For 9 films that contain phosphorus, the electron affinity, ionisation energy and minimum direct gap were calculated with HSE06@PBE using GPAW 26.7.0, and the results are collected in the table below. Prior to these calculations, the crystal structures were relaxed with PBEsol.

| crystal | crystal structure | film | electron affinity (eV) | ionisation energy (eV) | minimum direct gap (eV) |
|---|---|---|---|---|---|
| Al2GaAs2P(11-20) | P3m1 | 5.9 Å | 4.8 | 5.8 | 1.1 |
| AlGaPN(010) | Cm | 8.7 Å | 3.6 | 5.3 | 1.7 |
| InP(110) | zinc blende | 16.6 Å | 3.9 | 5.6 | 1.7 |
| Cd2PI(11-20) | P3m1 | 10.9 Å | 3.7 | 5.4 | 1.7 |
| AlInAsP(11-20) | P3m1 | 8.1 Å | 3.6 | 5.7 | 2.3 |
| GaP(110) | zinc blende | 7.7 Å | 3.9 | 5.8 | 2.5 |
| ZnP2(001) | P4_12_12 | 13.8 Å | 3.3 | 5.5 | 2.5 |
| AlP(11-20) | wurtzite | 17.4 Å | 3.6 | 6.1 | 2.6 |
| AlGaInP3(010) | Cm | 3.9 Å | 3.4 | 6.1 | 2.8 |

Among these crystals, the minimum direct gap is largest for AlGaInP3(010) (2.8 eV) and smallest for Al2GaAs2P(11-20) (1.1 eV). In most cases, a larger minimum direct gap is accompanied by a smaller electron affinity. Compared with AlGaPN(010), GaP(110) has the larger minimum direct gap (2.5 eV against 1.7 eV) and nevertheless the larger electron affinity (3.9 eV against 3.6 eV), contrary to the tendency.